**Oxygen vacancies: calculated defect formation energy, outward shift of the neighbours and maximum shift of a host atom**

The table below lists the defect formation energy, outward shift of the neighbours and maximum shift of a host atom of 13 oxygen vacancies, all calculated with SevenNet-0 in SevenNet.

```
crystal,crystal structure,defect,defect formation energy (eV),mean outward shift of neighbours (Å),max. shift of a host atom (Å)
HfO2,Pca2_1,"O vacancy (3-fold site), cell of 23 atoms",7.2,0.032,0.08
Mg2HfSiO6,R3,"O vacancy (1-fold site), cell of 39 atoms",7.1,-0.166,0.27
LuScSi2O7,C2,"O vacancy (site 4 of 4), cell of 32 atoms",6.7,-0.261,0.26
Sc4ZrHfO10,Amm2,"O vacancy (next to 2 Sc and 1 Zr), cell of 31 atoms",6.6,0.122,0.20
ZrO2,P2_1/c,"O vacancy (4-fold site), cell of 23 atoms",6.3,0.017,0.11
ZrHfTi2O8,I-4,"O vacancy (site 2 of 2), cell of 23 atoms",5.8,-0.013,0.23
AlGaO3,Cm,"O vacancy (site 5 of 6), cell of 29 atoms",5.2,-0.020,0.46
Mg3Zn2CdO6,P3m1,"O vacancy (site 6 of 6), cell of 35 atoms",5.0,-0.105,0.16
Al2CO,P-6m2,"O vacancy, cell of 31 atoms",4.8,0.010,0.05
AlInO3,R32,"O vacancy (2-fold site), cell of 39 atoms",4.7,0.341,0.34
TaNbO5,Amm2,"O vacancy (site 5 of 5), cell of 27 atoms",4.7,0.311,0.31
Mg2SiGeO6,Cm,"O vacancy (next to 1 Ge and 2 Mg), cell of 29 atoms",4.0,0.004,0.32
TaAsO5,Pnma,"O vacancy (site 1 of 4), cell of 27 atoms",2.4,-0.274,0.35
```

The outward shift of the neighbours spans a range from -0.274 Å for the O vacancy in TaAsO5 to 0.341 Å for the O vacancy in AlInO3. No clear connection between the outward shift of the neighbours and the maximum shift of a host atom emerges from these data. For the 3 crystals that contain silicon, the outward shift of the neighbours averages -0.141 Å. The other crystals in the table average 0.042 Å.